Germanium vacancies: maximum shift of a host atom and outward shift of the neighbours

This table gives the maximum shift of a host atom and outward shift of the neighbours of 9 germanium vacancies as calculated with Tersoff in LAMMPS 22 Jul 2025.

| crystal | crystal structure | defect | max. shift of a host atom (Å) | mean outward shift of neighbours (Å) |
|---|---|---|---|---|
| SiGe3 | Cm | Ge vacancy (site 1 of 9), cell of 35 atoms | 0.098 | 0.10 |
| SiGe | Cm | Ge vacancy (site 3 of 3), cell of 31 atoms | 0.176 | 0.15 |
| Si7Ge | I-42m | Ge vacancy, cell of 31 atoms | 0.191 | 0.19 |
| SiGe15 | P3m1 | Ge vacancy (site 6 of 15), cell of 47 atoms | 0.208 | 0.14 |
| Si2Ge | Cm | Ge vacancy (site 4 of 4), cell of 35 atoms | 0.232 | 0.18 |
| SiGe2 | P3m1 | Ge vacancy (site 7 of 8), cell of 47 atoms | 0.242 | 0.11 |
| Si3Ge5 | Pmm2 | Ge vacancy (site 2 of 4), +0.75% biaxial strain in the (100) plane, cell of 31 atoms | 0.557 | −0.14 |
| Si7Ge5 | P3m1 | Ge vacancy (site 4 of 5), cell of 35 atoms | 0.639 | −0.13 |
| SiGe6 | R-3m | Ge vacancy (site 5 of 6), cell of 55 atoms | 2.571 | −0.64 |

Crystals with a larger outward shift of the neighbours tend to have a smaller maximum shift of a host atom. Compare the Ge vacancy in Si2Ge with the Ge vacancy in SiGe3: although the Ge vacancy in Si2Ge has the larger outward shift of the neighbours, 0.18 Å as opposed to 0.10 Å, its maximum shift of a host atom (0.232 Å) is larger than that of the Ge vacancy in SiGe3 (0.098 Å). In the outward shift of the neighbours column, the top value is found for the Ge vacancy in Si7Ge and the bottom value for the Ge vacancy in SiGe6, 0.19 Å and −0.64 Å respectively.